Calculations with LDA, run in FLEUR, gave the minimum direct gaps of 9 crystals of three elements, which are listed in the table. Structural relaxation had been carried out earlier with PBE+D3(BJ), and the relaxed structures were used as given. No calculation was needed for the mean atomic mass, which followed from the formula.

```
crystal,structure,minimum direct gap (eV),mean atomic mass (u)
InCuBr4,P2/m,0.269,83.0
ScAuI4,C2/m,0.299,124.9
WMoSe4,Pmma,1.024,99.3
WMo2S6,Cm,1.177,63.1
WMoS4,Cm,1.548,68.0
AlInS3,Cm,1.770,47.6
LiLaBr4,R-3m,1.787,77.6
AlBiO3,R3c,2.892,56.8
CaMgCl4,P2/m,4.609,34.4
```

CaMgCl4 gave the largest minimum direct gap of all the crystals listed (4.609 eV), and InCuBr4 gave the smallest minimum direct gap (0.269 eV). Crystals with a larger minimum direct gap mostly had a lower mean atomic mass. LiLaBr4 did not follow this tendency. Its minimum direct gap was larger than that of WMo2S6 (1.787 eV against 1.177 eV), yet its mean atomic mass was higher, at 77.6 u against 63.1 u.